## Computed volume per atom and density of crystals of four elements

We calculate the volume per atom and density of 17 crystals of four elements with SevenNet-0, using SevenNet 0.13.0, and collect the results below. The calculations do not produce the mean atomic mass. The formula determines it.

| crystal | mean atomic mass (u) | volume per atom (Å³) | density (g/cm³) |
|---|---|---|---|
| Na2PIO8 (P3) | 27.65 | 28.418 | 1.6 |
| NaLaTi2O6 (Fm-3m) | 35.36 | 11.883 | 4.9 |
| KTlSeO (Pmm2) | 84.61 | 28.330 | 5.0 |
| KScRu2O6 (Amm2) | 38.22 | 12.542 | 5.1 |
| ScAl2InAs4 (I4/mmm) | 64.18 | 20.698 | 5.1 |
| Li2NbBiO6 (P4/m) | 41.18 | 12.638 | 5.4 |
| Sr2ZrNbO6 (I4/m) | 45.54 | 13.965 | 5.4 |
| VCr2As2I2 (C2/m) | 79.80 | 23.167 | 5.7 |
| LuAlIn2O6 (P4/mmm) | 52.76 | 12.985 | 6.7 |
| CrInCN (P4/mmm) | 48.21 | 11.741 | 6.8 |
| TiHgSbN (P3m1) | 96.06 | 23.210 | 6.9 |
| Zr2HfTiO8 (R3m) | 44.73 | 10.779 | 6.9 |
| La2NiSnO6 (P4/mmm) | 55.12 | 13.088 | 7.0 |
| SrCaFe2Bi4 (P4mm) | 134.41 | 26.975 | 8.3 |
| Bi4SbIO4 (C2/m) | 114.86 | 21.860 | 8.7 |
| Bi4TeSeO4 (Cmmm) | 110.65 | 19.917 | 9.2 |
| TaV2Co6Ni3 (R-3m) | 67.71 | 11.421 | 9.8 |

TaV2Co6Ni3 has the highest density in the table, at 9.8 g/cm³, and Na2PIO8 the lowest, at 1.6 g/cm³. In general, where the density is higher, the mean atomic mass is higher too. The trend fails for Zr2HfTiO8 against KTlSeO: Zr2HfTiO8 leads in density (6.9 g/cm³ against 5.0 g/cm³), but its mean atomic mass is lower (44.73 u against 84.61 u). The larger volume per atom of KTlSeO explains why it is less dense than Zr2HfTiO8 despite its heavier atoms. Each atom of KTlSeO occupies 28.330 Å³, compared with 10.779 Å³ in Zr2HfTiO8, and density is mean atomic mass divided by volume per atom. The density hardly separates CrInCN (6.8 g/cm³) from TiHgSbN (6.9 g/cm³), while the mean atomic mass does: 48.21 u against 96.06 u. The 4 crystals that contain bismuth have a mean density of 7.9 g/cm³, the others 5.9 g/cm³.